## On the volume per atom and density of crystals of space group P3m1

In this table you will find 10 crystals of space group P3m1. I computed their volume per atom and density with PBE+D3(BJ), running CP2K.

\begin{tabular}{lrr}
\hline
crystal & volume per atom (Å³) & density (g/cm³) \\
\hline
GaIn3Te4 & 34.279 & 5.6 \\
GeSn3 & 32.477 & 5.5 \\
Ga2InSb3 & 31.315 & 5.5 \\
SiGe4Pb3 & 29.643 & 6.6 \\
HgCdSe2 & 29.427 & 6.6 \\
GaIn3Se3S & 27.568 & 5.1 \\
SiGe4Sn3 & 27.238 & 5.1 \\
Al2Ga2Sb3P & 26.763 & 4.6 \\
ZnSnAs2 & 25.559 & 5.4 \\
Al2Ga2SbP3 & 22.333 & 3.8 \\
\hline
\end{tabular}

- Of the crystals in the table, GaIn3Te4 has the largest volume per atom (34.279 Å³) and Al2Ga2SbP3 the smallest (22.333 Å³).
- As a rough rule, the larger the volume per atom, the higher the density, with some exceptions.
- I would point to GeSn3 and HgCdSe2 as a case that goes against this. Although GeSn3 has the larger volume per atom (32.477 Å³, compared with 29.427 Å³), its density (5.5 g/cm³) is lower than that of HgCdSe2 (6.6 g/cm³).
- In these notes the density is always mean atomic mass divided by volume per atom, in u over Å³, times 1.6605 for g/cm³.
- The 3 crystals that contain indium have a mean volume per atom of 31.054 Å³, the others one of 27.634 Å³.

Keep in mind that some of these crystals exist only on paper, and calculations like these do not show which of them can be made.